This table brings together 9 point defects in crystals that contain germanium and their gap between filled and empty levels and maximum atomic spin moment. The numbers come from PBE calculations run in VASP 6.6.1. For the geometry, we relied on structures that had already been relaxed with PBEsol.

```
crystal    crystal structure                                          defect  gap between filled and empty levels (eV)  max. spin moment of an atom (μB)
Si3Ge7                   R3m      Ge vacancy (site 1 of 7), cell of 29 atoms                                     0.000                             0.017
Ge2SiN4                   P1                      In-doped, cell of 28 atoms                                     0.000                             0.129
Hf2GeO6                 C222                      Al-doped, cell of 36 atoms                                     0.000                             0.159
Ge2N2O                Cmc2_1                     N vacancy, cell of 29 atoms                                     0.200                             0.172
Ge3N4                 P6_3/m                N interstitial, cell of 29 atoms                                     0.410                             0.311
Mg2SiGeN4               P2_1      Mg vacancy (site 1 of 2), cell of 31 atoms                                     0.000                             0.311
SiGeSnN4                  Pm                                         12.5% C                                     0.610                             0.371
SiGeO4                  Cmmm  6.25% N, +2% biaxial strain in the (001) plane                                     0.806                             0.561
GeO2                  rutile                                          25% Fe                                     0.053                             1.596
```

The gap between filled and empty levels and the maximum atomic spin moment mostly go up together in this table: a larger gap between filled and empty levels usually comes with a larger maximum atomic spin moment. The N interstitial in Ge3N4 goes against this: its gap between filled and empty levels is larger than that of GeO2 with 25% Fe (0.410 eV against 0.053 eV), yet its maximum atomic spin moment is smaller (0.311 μB against 1.596 μB).